GPAW 26.7.0 was used to calculate ionisation energy and minimum direct gap at the PBE level for 11 films that contain oxygen, and the table reports the values obtained. Structural relaxation was performed separately, with PBEsol.

| crystal | crystal structure | film | ionisation energy (eV) | minimum direct gap (eV) |
|---|---|---|---|---|
| BaO(001) | rock salt | 8.4 Å | 3.079 | 2.10 |
| HfO2(100) | P4_2/nmc | 5.3 Å | 4.578 | 2.54 |
| ZrHfO4(010) | Pmmn | 3.6 Å | 6.059 | 3.71 |
| TiGeO4(100) | Pmn2_1 | 7.3 Å | 6.064 | 1.68 |
| Al2O3(11-20) | R-3c | 4.8 Å | 6.700 | 2.94 |
| CaSb2O6(11-20) | P-31m | 7.9 Å | 7.018 | 1.64 |
| BeO(11-20) | wurtzite | 8.1 Å | 7.089 | 6.72 |
| SnO2(10-10) | P3_121 | 10.6 Å | 7.625 | 1.34 |
| Ga2O3(10-11) | R-3c | 6.2 Å | 7.841 | 2.85 |
| GeO2(0001) | P3_121 | 5.7 Å | 7.869 | 2.25 |
| SiO2(100) | P4_12_12 | 5.0 Å | 8.520 | 5.82 |

Ionisation energy and minimum direct gap do not follow each other in any evident way here. The largest value of minimum direct gap is found for BeO(11-20), the smallest for SnO2(10-10). The two values are 6.72 eV and 1.34 eV.